### Elastic constant C33 and Young's modulus across crystals that contain molybdenum

For 12 crystals that contain molybdenum, I give the elastic constant C33 and Young's modulus below. These are calculated values, obtained with optB88-vdW as implemented in CP2K.

| crystal | structure | C33 (GPa) | Young's modulus (GPa) |
|---|---|---|---|
| NbMoN2 | P-6m2 | 696 | 460.6 |
| MoP | WC type | 473 | 330.8 |
| NbMo3 | P4/mmm | 422 | 268.9 |
| TaVMo | P3m1 | 265 | 173.0 |
| Mo2SeS3 | P3m1 | 56 | 89.3 |
| NbWMo2S8 | P-6m2 | 61 | 89.2 |
| WMoSe2S2 | P3m1 | 53 | 87.2 |
| MoTeS | P6_3mc | 57 | 79.3 |
| WMoTe2Se2 | P-6m2 | 43 | 68.5 |
| MoTeSe | P6_3mc | 47 | 65.7 |
| WMoTe4 | P-6m2 | 40 | 61.6 |
| WMo3Te8 | P-6m2 | 40 | 59.9 |

The 3 crystals that contain niobium have a mean elastic constant C33 of 393 GPa. The others average 119 GPa. I see a tendency for a higher elastic constant C33 to go with a higher Young's modulus. It is not without exceptions. Compare NbWMo2S8 with Mo2SeS3: NbWMo2S8 has the higher elastic constant C33 (61 GPa versus 56 GPa), but a Young's modulus (89.2 GPa) that is lower than that of Mo2SeS3 (89.3 GPa).